For 16 copper interstitials, the defect formation energy and maximum shift of a host atom given below were calculated with PBE using VASP.

\begin{tabular}{lrrrr}
\hline
crystal & crystal structure & defect & defect formation energy (eV) & max. shift of a host atom (Å) \\
\hline
MgZnO2 & P3m1 & Cu interstitial, cell of 37 atoms & 3.9 & 0.61 \\
Cu & fcc & Cu interstitial, cell of 28 atoms & 4.5 & 0.34 \\
Ge7C & P-43m & Cu interstitial, cell of 33 atoms & 0.9 & 0.21 \\
HgCdTe2 & P1 & Cu interstitial, cell of 25 atoms & 0.8 & 0.61 \\
LaCuSeO & P4/nmm & Cu interstitial, cell of 33 atoms & 2.6 & 2.06 \\
Al3AsP2 & P3m1 & Cu interstitial, cell of 25 atoms & 1.7 & 0.05 \\
MgSnBi2 & R3m & Cu interstitial, cell of 29 atoms & 0.3 & 0.14 \\
Mg3Sb2 & P-3m1 & Cu interstitial, cell of 31 atoms & 0.8 & 0.43 \\
La3Sc2InN6 & P3m1 & Cu interstitial, cell of 37 atoms & 2.2 & 0.72 \\
GaBP2 & R3m & Cu interstitial, +1.6\% biaxial strain in the (0001) plane, cell of 29 atoms & 1.9 & 0.51 \\
La2O3 & P-3m1 & Cu interstitial, +2\% biaxial strain in the (0001) plane, cell of 31 atoms & 3.9 & 0.31 \\
RbCu4S3 & P4/mmm & Cu interstitial, cell of 33 atoms & 0.7 & 2.03 \\
Si2GeN4 & P2\_1/m & Cu interstitial, cell of 29 atoms & 3.9 & 0.09 \\
SiC & Imm2 & Cu interstitial, cell of 31 atoms & 2.4 & 1.17 \\
MgTe & wurtzite & Cu interstitial, −0.75\% biaxial strain in the (0001) plane, cell of 37 atoms & 2.2 & 0.06 \\
GaIn3O6 & R3 & Cu interstitial, cell of 41 atoms & 2.9 & 0.33 \\
\hline
\end{tabular}

In this table, the defect formation energy and the maximum shift of a host atom show no clear relation. Among these crystals, the Cu interstitial in Al3AsP2 has the smallest maximum shift of a host atom, 0.05 Å, while that of the Cu interstitial in LaCuSeO is largest, 2.06 Å. Only neutral defects appear, and their energies are taken relative to the pure elements.